Calculations with PBEsol in VASP 6.6.1 gave the minimum optical phonon frequency, volume per atom and transverse speed of sound shown below for 10 crystals of space group R-3m that contain bromine.

```
crystal      min. optical phonon at Γ (cm⁻¹)  volume per atom (Å³)  transverse speed of sound (km/s)
Ca2PBr                                 77.01                26.218                             2.796
Cs2Cd2Br3F3                           −44.11                25.062                             1.937
Ca2BrN                                 96.90                19.875                             3.285
NaAgBr2                                62.57                24.406                             1.485
Tl2BrCl                                34.72                33.421                             1.069
Sr2BrN                                 80.00                23.875                             2.536
Sr2AsBr                                66.94                32.058                             2.091
Cs2Cd2I3Br3                           −26.98                37.020                             1.530
Ca2AuBrO2                              70.50                19.449                             2.024
Na4TlBrCl4                             32.76                24.569                             1.909
```

Sorting by transverse speed of sound shows a tendency: a higher transverse speed of sound is usually paired with a higher minimum optical phonon frequency. The tendency does not hold for Cs2Cd2Br3F3 and NaAgBr2. Although Cs2Cd2Br3F3 has the higher transverse speed of sound, 1.937 km/s against 1.485 km/s, its minimum optical phonon frequency of −44.11 cm⁻¹ is lower than the 62.57 cm⁻¹ of NaAgBr2. Another deviation occurs between Cs2Cd2I3Br3 and Tl2BrCl. The transverse speed of sound is higher for Cs2Cd2I3Br3 (1.530 km/s) than for Tl2BrCl (1.069 km/s), whereas the minimum optical phonon frequency is lower for Cs2Cd2I3Br3 (−26.98 cm⁻¹) than for Tl2BrCl (34.72 cm⁻¹). Averaged over the 3 crystals that contain calcium, the minimum optical phonon frequency is 81.47 cm⁻¹. Over the remaining crystals it is 29.41 cm⁻¹. With a transverse speed of sound of 1.937 km/s for Cs2Cd2Br3F3 and 1.909 km/s for Na4TlBrCl4, the two are almost equal in transverse speed of sound. Their minimum optical phonon frequency, at −44.11 cm⁻¹ and 32.76 cm⁻¹, is not. Ca2BrN has the highest minimum optical phonon frequency in the table, 96.90 cm⁻¹, and Cs2Cd2Br3F3 the lowest, −44.11 cm⁻¹.

Phonon frequencies listed as negative are imaginary. A structure with any such frequency is not stable in this form.